The table lists 8 crystals of space group I-42d with their minimum direct gaps. We calculated these values with rSCAN, using GPAW. The geometries come from an earlier relaxation with PBEsol. The mean atomic mass follows from the composition. It is not an output of the calculations.

| crystal | mean atomic mass (u) | minimum direct gap (eV) |
|---|---|---|
| LiTlSe2 | 92.32 | 1.204 |
| GeS2 | 45.58 | 3.041 |
| MgCdTe2 | 97.98 | 2.129 |
| MgCdSe2 | 73.66 | 2.116 |
| ZnSnAs2 | 83.48 | 0.334 |
| InAgSe2 | 95.16 | 0.305 |
| GaCuSe2 | 72.80 | 0.513 |
| ZnGeAs2 | 71.96 | 0.600 |

In this set, the minimum direct gap does not follow the mean atomic mass in any clear way. Consider MgCdSe2 and GaCuSe2. Their mean atomic masses are close (73.66 u and 72.80 u). Their minimum direct gaps are clearly different (2.116 eV and 0.513 eV). The minimum direct gap reaches its maximum of 3.041 eV for GeS2. Its minimum, 0.305 eV, belongs to InAgSe2.